We calculated the density and mean nearest-neighbour distance of 12 crystals of space group C2/m with PBEsol, using VASP. The results are collected in the table. The mean atomic mass was not a result of the calculations. It follows from the formula.

| crystal | mean atomic mass (u) | density (g/cm³) | mean nearest-neighbour distance (Å) |
|---|---|---|---|
| Y2Sc3AlN6 | 35.31 | 4.96 | 2.215 |
| Si4Ge | 36.99 | 2.99 | 2.359 |
| K6TeC | 46.77 | 1.71 | 3.113 |
| Fe3Ni2 | 56.98 | 8.68 | 2.399 |
| Ga2AsN | 57.09 | 5.68 | 1.983 |
| FeCo2Ni3 | 58.30 | 9.22 | 2.443 |
| MgZn3W4N8 | 66.74 | 11.37 | 2.128 |
| Hf4Nb3C7 | 76.91 | 10.98 | 2.251 |
| Sc5Al2Sb7 | 80.79 | 5.50 | 2.863 |
| Hf6C5 | 102.82 | 12.80 | 2.230 |
| V2W3 | 130.68 | 14.83 | 2.604 |
| In2Pd3Bi2 | 138.12 | 10.66 | 2.768 |

The highest density in the table was found for V2W3, at 14.83 g/cm³. The lowest density was that of K6TeC, at 1.71 g/cm³. Crystals with a higher mean atomic mass mostly had a higher density as well, though not in every case.

The trend did not hold for Sc5Al2Sb7 and FeCo2Ni3: Sc5Al2Sb7 had the higher mean atomic mass (80.79 u, against 58.30 u for FeCo2Ni3), but its density, 5.50 g/cm³, was lower than that of FeCo2Ni3, 9.22 g/cm³. Although the atoms of Sc5Al2Sb7 were heavier, it was the less dense of the two, because they took up more room: 24.4 Å³ per atom against 10.5 Å³ for FeCo2Ni3.